For this exercise I calculated the minimum direct gaps of 13 crystals that contain zirconium with PBEsol, running FLEUR, and collected the results in the table below. For the structures themselves I relied on a prior relaxation with r2SCAN. Unlike the other columns, the mean atomic mass needs no calculation beyond the formula.

\begin{tabular}{lrrr}
\hline
crystal & structure & mean atomic mass (u) & minimum direct gap (eV) \\
\hline
Zr2TiO6 & P-3m1 & 36.26 & 2.039 \\
CaZrN2 & R-3m & 39.83 & 1.038 \\
ZrSF2 & P4/mmm & 40.32 & 1.256 \\
ZrO2 & P4\_2/nmc & 41.07 & 4.100 \\
SrZrO3 & Pnma & 45.37 & 3.710 \\
BaCaZr2O6 & I-42m & 45.59 & 3.673 \\
ZrSO & P4/nmm & 46.43 & 0.715 \\
ZrTiSn2O6 & P4/mmm & 47.25 & 1.522 \\
ZrHf2TiO8 & Immm & 52.01 & 2.676 \\
CaZr2PbO6 & I-42m & 52.57 & 3.291 \\
LaZrNO2 & I2\_12\_12\_1 & 55.23 & 2.360 \\
ZrHf3O8 & Cmmm & 62.89 & 3.377 \\
PbZrO3 & R3m & 69.28 & 3.046 \\
\hline
\end{tabular}

The minimum direct gap ranges from 0.715 eV for ZrSO up to 4.100 eV for ZrO2. Among these crystals, knowing the minimum direct gap tells me little about the mean atomic mass.